## Results for crystals of two elements: density and mean nearest-neighbour distance

Using CP2K 2026.2 at the optB88-vdW level, the density and mean nearest-neighbour distance were computed for 8 crystals of two elements, and the table below reports them. While the other values are calculated, the mean atomic mass is simply obtained from the chemical formula.

```
crystal             density (g/cm³)  mean atomic mass (u)  mean nearest-neighbour distance (Å)
SrCl2 (fluorite)                3.1                    53                                 3.03
ScAl (CsCl type)                3.1                    36                                 2.92
AlSe (C2/m)                     3.3                    53                                 2.48
Si3Ge5 (Cm)                     4.1                    56                                 2.42
LuF3 (ReO3 type)                4.9                    58                                 2.15
LaP (rock salt)                 5.1                    85                                 3.03
GaBi (zinc blende)              6.8                   139                                 2.81
YPt3 (Cu3Au type)              15.9                   169                                 2.92
```

The two properties tend to move together: where the density is higher, the mean atomic mass is usually higher too.